The table below lists the band gap and effective electron mass of 10 crystals that contain nitrogen, calculated with PBEsol in ABINIT. With PBEsol, calculated band gaps tend to fall below the measured ones.

```
crystal            band gap (eV)  electron mass (mₑ)
Al7GaN8 (P3m1)             3.446               0.309
Al5Ga3N8 (Cm)              3.183               0.260
ScAl3N4 (P-43m)            3.177               0.677
Al2Ga3N5 (R3m)             2.287               0.213
YAl2Ga2InN6 (P1)           1.895               0.226
ScAl2InN4 (R3m)            1.540               0.563
Sc2AlIn3N6 (Amm2)          1.275               0.185
ScAlIn2N4 (Cmmm)           1.049               0.159
YAl5N6 (P4/mmm)            0.462               0.140
YIn5N6 (P-3m1)             0.404               0.093
```

Among these crystals, the band gap is largest for Al7GaN8 (3.446 eV) and smallest for YIn5N6 (0.404 eV). As a general tendency, rather than a rule, the crystals with a larger effective electron mass are also those with a larger band gap. The tendency does not hold for ScAl3N4 and Al7GaN8. The effective electron mass is 0.677 mₑ for ScAl3N4 and 0.309 mₑ for Al7GaN8, but the band gap of ScAl3N4, 3.177 eV, is smaller than the 3.446 eV of Al7GaN8. The mean band gap is 2.703 eV for the 4 crystals that contain gallium and 1.318 eV for those that do not.